Shear modulus, bulk modulus and mean nearest-neighbour distance of crystals of space group Cmmm that contain chlorine

Below are the shear modulus, bulk modulus and mean nearest-neighbour distance of 7 crystals of space group Cmmm that contain chlorine. Each value comes from a PET-OMAD-S calculation carried out in UPET 0.3.1.

| crystal | shear modulus (GPa) | bulk modulus (GPa) | mean nearest-neighbour distance (Å) |
|---|---|---|---|
| Li4BrCl3 | 21.45 | 33.9 | 2.56 |
| Cs2Ca2BrCl5 | 13.89 | 25.4 | 2.91 |
| Rb6BrCl5 | 10.85 | 19.1 | 3.38 |
| K6BrCl5 | 10.69 | 20.6 | 3.24 |
| Cs2InAgBr3Cl3 | 10.47 | 22.7 | 2.79 |
| Cs2Sn2BrCl5 | 9.06 | 23.9 | 2.96 |
| K6ICl5 | 8.67 | 17.2 | 3.12 |

- The mean nearest-neighbour distance and the bulk modulus largely run against each other: a larger mean nearest-neighbour distance usually comes with a lower bulk modulus.
- Not every pair fits, however. Compared with Cs2InAgBr3Cl3, Cs2Ca2BrCl5 has the larger mean nearest-neighbour distance, 2.91 Å against 2.79 Å, and still its bulk modulus of 25.4 GPa is higher than the 22.7 GPa of Cs2InAgBr3Cl3.
- Of the crystals in the table, Rb6BrCl5 has the largest mean nearest-neighbour distance, at 3.38 Å, while Li4BrCl3 has the smallest, at 2.56 Å.